Here you will find calculated values of the band gaps for 9 crystals of two elements. The calculations were done with revPBE+D3(BJ) in VASP. All crystal structures in this set come from an earlier relaxation with PBE+D3(BJ). The column with the mean atomic mass is derived from the formula of each crystal rather than calculated.

| crystal | mean atomic mass (u) | band gap (eV) |
|---|---|---|
| CdCl2 (R-3m) | 61.1 | 3.62 |
| PbO (P4/nmm) | 111.6 | 1.32 |
| SiC3 (Pmm2) | 16.0 | 0.98 |
| GaSe (P-6m2) | 74.3 | 0.85 |
| As2Se3 (C2/m) | 77.4 | 0.51 |
| SnO (P4/nmm) | 67.4 | 0.00 |
| SnC3 (Pmm2) | 38.7 | 0.00 |
| Au3F8 (P2_1/c) | 67.5 | 0.00 |
| CdTe5 (Pmna) | 125.1 | 0.00 |

In this table, the mean atomic mass and the band gap show no clear relation to each other.